### Surface energy and mean nearest-neighbour distance of films with (010) faces

Listed below are 14 films with (010) faces with their surface energy and mean nearest-neighbour distance, as obtained from EAM calculations in LAMMPS.

```
crystal       crystal structure    film  surface energy (J/m²)  mean nearest-neighbour distance (Å)
AgAu(010)                  Pmmn   8.1 Å                   1.03                               2.7861
Al3Ag(010)                 C2/m   5.9 Å                   1.09                               2.7657
Al3Cu(010)                 C2/m   7.0 Å                   1.27                               2.6857
Ni2AgAu(010)               C2/m   6.9 Å                   1.33                               2.5634
Al3Ni(010)                 C2/m   8.3 Å                   1.36                               2.5702
Al2Ni(010)               P2_1/m   4.2 Å                   1.51                               2.5210
Fe4Ni(010)                 Fmmm   3.9 Å                   1.62                               2.4386
NiCu5(010)                 C2/m   3.6 Å                   1.64                               2.5068
CoNiCu(010)                Imm2   7.0 Å                   1.82                               2.4968
TiMo2(010)               P2_1/m   6.6 Å                   1.89                               2.7111
TiMo4(010)                 Fmmm   6.8 Å                   2.00                               2.7270
TaMo5(010)                 Cmmm  13.5 Å                   2.08                               2.7318
TaWMo(010)                 Fmm2   9.1 Å                   2.25                               2.7361
WMo(010)                   Imma   6.7 Å                   2.37                               2.7159
```

The mean nearest-neighbour distance ranges from 2.4386 Å for Fe4Ni(010) to 2.7861 Å for AgAu(010). In this table, the surface energy does not follow the mean nearest-neighbour distance in any clear way.